We calculated the elastic constant C11 and Young's modulus of 14 crystals that contain zinc with SevenNet-0+D3(BJ), using SevenNet 0.13.0. The results are collected in the table. The mean atomic mass in the table is not a result of the calculations. It follows directly from the formula.

| crystal | structure | C11 (GPa) | mean atomic mass (u) | Young's modulus (GPa) |
|---|---|---|---|---|
| ZnCdHgTe3 | P3m1 | 54.0 | 126.86 | 24.5 |
| ZnCl2 | P4_2/nmc | 54.1 | 45.43 | 22.2 |
| ZnGa2SiAs4 | I-42m | 84.4 | 66.57 | 59.5 |
| Mg2ZnCdS4 | P3m1 | 89.2 | 44.33 | 52.2 |
| Zn2Cd2SeS3 | R3m | 89.8 | 66.34 | 47.6 |
| MgZnF4 | P-42_1m | 125.2 | 27.61 | 105.7 |
| SrZnNF | P4/nmm | 126.1 | 46.50 | 77.6 |
| Zn2HgO3 | R3 | 134.1 | 63.22 | 68.7 |
| Zn2PbO4 | spinel | 152.6 | 57.42 | 82.5 |
| MgZn2CdO4 | P3m1 | 158.7 | 41.43 | 81.1 |
| HfZn2O4 | spinel | 198.0 | 53.32 | 116.8 |
| MgZn6O7 | R3m | 201.4 | 37.76 | 99.9 |
| ZnGaTlO4 | R3m | 212.9 | 57.64 | 111.5 |
| MgZnCo4O8 | F-43m | 324.8 | 32.39 | 152.4 |

As a rule, the Young's modulus is higher where the elastic constant C11 is higher, though the rule is not strict. The tendency does not hold for MgZn2CdO4 and MgZnF4. With 158.7 GPa against 125.2 GPa, MgZn2CdO4 has the higher elastic constant C11, but with 81.1 GPa against 105.7 GPa, its Young's modulus is lower. No crystal in the table exceeds the elastic constant C11 of MgZnCo4O8, which is 324.8 GPa, and none falls below that of ZnCdHgTe3, which is 54.0 GPa.